Here we collect 12 crystals of space group P4/mmm and list their mean nearest-neighbour distance and maximum atomic spin moment. All values were calculated with PBEsol, using VASP.

| crystal | mean nearest-neighbour distance (Å) | max. spin moment of an atom (μB) |
|---|---|---|
| SrCoCO2 | 2.041 | 0.735 |
| Ce2TiAlO6 | 2.044 | 1.120 |
| Fe2Mo2N | 2.061 | 0.552 |
| ScRuBi2O6 | 2.123 | 0.825 |
| BaSrRu2O6 | 2.130 | 1.148 |
| Fe3Co | 2.425 | 2.520 |
| Co7Ru | 2.447 | 1.639 |
| MnFe6Pd | 2.452 | 2.424 |
| MnAl2Ir | 2.558 | 1.652 |
| MnCd2 | 2.747 | 3.422 |
| SmY | 3.523 | 5.597 |
| LaSm | 3.600 | 5.566 |

In most cases, going to a crystal with a larger mean nearest-neighbour distance also brings a larger maximum atomic spin moment. MnAl2Ir and Fe3Co run against this: MnAl2Ir has the larger mean nearest-neighbour distance (2.558 Å against 2.425 Å), yet its maximum atomic spin moment is smaller (1.652 μB against 2.520 μB).